# Table of gap between filled and empty levels and maximum atomic spin moment for point defects in crystals that contain lithium

The table lists the gap between filled and empty levels and maximum atomic spin moment of 8 point defects in crystals that contain lithium, calculated with SCAN in VASP. The crystal structures were relaxed beforehand with r2SCAN.

```
crystal,crystal structure,defect,gap between filled and empty levels (eV),max. spin moment of an atom (μB)
LiBO2,P2_1/c,"N-doped, cell of 32 atoms",2.339,0.614
Li2ZrTeO6,R3,"Li vacancy (site 1 of 2), cell of 39 atoms",0.000,0.113
LiIO3,P6_3,"Sn-doped, cell of 30 atoms",0.000,0.184
Li5NCl2,R-3m,"C-doped, cell of 32 atoms",0.000,0.359
LiNbO3,R3c,7.14% Te,0.379,0.215
LiAsF6,R-3,"Si-doped, cell of 32 atoms",0.000,0.154
LiHO,–,"H vacancy, sheet, cell of 23 atoms",2.029,0.732
LiGe2N3,Cmc2_1,"C-doped, cell of 36 atoms",1.308,0.393
```

As a rule, a larger gap between filled and empty levels goes with a larger maximum atomic spin moment, though not in every case. N-doped LiBO2 and the H vacancy in LiHO do not fit. The gap between filled and empty levels is larger for N-doped LiBO2 (2.339 eV against 2.029 eV), while the maximum atomic spin moment of N-doped LiBO2 is smaller (0.614 μB against 0.732 μB).